For 10 films with (001) faces we computed the density of states near the Fermi level, work function and surface energy with r2SCAN in GPAW 26.7.0, and the results are collected in the table.

```
crystal,crystal structure,film,DOS within 0.2 eV of the Fermi level (states/eV per atom),work function (eV),surface energy (J/m²)
W3Mo2(001),C2/m,5.0 Å,0.9,3.79,3.5
ZrTi2N3(001),Immm,18.4 Å,0.4,3.21,3.0
ZrC(001),rock salt,7.0 Å,0.2,3.72,1.7
TiGe2(001),Fddd,8.7 Å,0.8,4.17,1.7
RhGe(001),Pnma,12.9 Å,0.4,4.58,1.6
NbC(001),rock salt,8.9 Å,0.4,3.55,1.5
CuAg(001),P2_1/m,12.0 Å,0.3,4.34,1.2
BeAu(001),P2_13,7.0 Å,0.3,4.86,1.1
Au(001),fcc,12.4 Å,0.3,5.08,1.0
YAs(001),rock salt,11.5 Å,0.0,3.88,0.7
```

If you compare two crystals from the table, the one with the higher surface energy usually also has the higher density of states near the Fermi level. An example that breaks the trend is ZrC(001), which has a higher surface energy than NbC(001) (1.7 J/m² and 1.5 J/m²) but a density of states near the Fermi level that is lower (0.2 states/eV per atom and 0.4 states/eV per atom). In the density of states near the Fermi level column the two ends are W3Mo2(001) and YAs(001): W3Mo2(001) has the highest density of states near the Fermi level with 0.9 states/eV per atom, and YAs(001) the lowest density of states near the Fermi level with 0.0 states/eV per atom.